Distance to the site's neighbours and change in volume per atom of point defects in crystals that contain phosphorus

The table lists distance to the site's neighbours and change in volume per atom for 11 point defects in crystals that contain phosphorus. All values were calculated with PBEsol in the unnamed plane-wave code.

<table>
<tr><th>crystal</th><th>crystal structure</th><th>defect</th><th>mean distance to neighbours (Å)</th><th>change in volume (%)</th></tr>
<tr><td>In2AsP</td><td>P3m1</td><td>16.7% Si</td><td>2.6114</td><td>-0.4</td></tr>
<tr><td>ZrRuP</td><td>Pnma</td><td>12.5% Hf</td><td>2.8371</td><td>-0.2</td></tr>
<tr><td>Al4PN3</td><td>P3m1</td><td>Ge-doped, cell of 32 atoms</td><td>2.3775</td><td>-0.1</td></tr>
<tr><td>Al2Ga2As3P</td><td>P-4m2</td><td>Ge-doped, +0.5% biaxial strain in the (001) plane, cell of 32 atoms</td><td>2.5005</td><td>0.3</td></tr>
<tr><td>CdGeP2</td><td>I-42d</td><td>Te-doped, cell of 40 atoms</td><td>2.7424</td><td>1.0</td></tr>
<tr><td>MoP</td><td>WC type</td><td>Hf-doped, cell of 36 atoms</td><td>2.5037</td><td>1.2</td></tr>
<tr><td>Al4Ga3P7</td><td>R3m</td><td>3.57% Sn</td><td>2.5625</td><td>1.3</td></tr>
<tr><td>Mg2Si2AsP3</td><td>C2</td><td>Te-doped, cell of 32 atoms</td><td>2.7162</td><td>1.8</td></tr>
<tr><td>MoP2</td><td>Cmc2_1</td><td>Sb-doped, cell of 36 atoms</td><td>2.3959</td><td>1.9</td></tr>
<tr><td>CuPN2</td><td>I-42d</td><td>Se-doped, cell of 40 atoms</td><td>2.2072</td><td>4.6</td></tr>
<tr><td>Cu3PSe4</td><td>Pmn2_1</td><td>16.7% Hg</td><td>2.6809</td><td>5.6</td></tr>
</table>

Cu3PSe4 with 16.7% Hg has the largest change in volume per atom in the table, 5.6 %. The smallest change in volume per atom belongs to In2AsP with 16.7% Si, with -0.4 %. Sorting by change in volume per atom gives no clear order in the distance to the site's neighbours.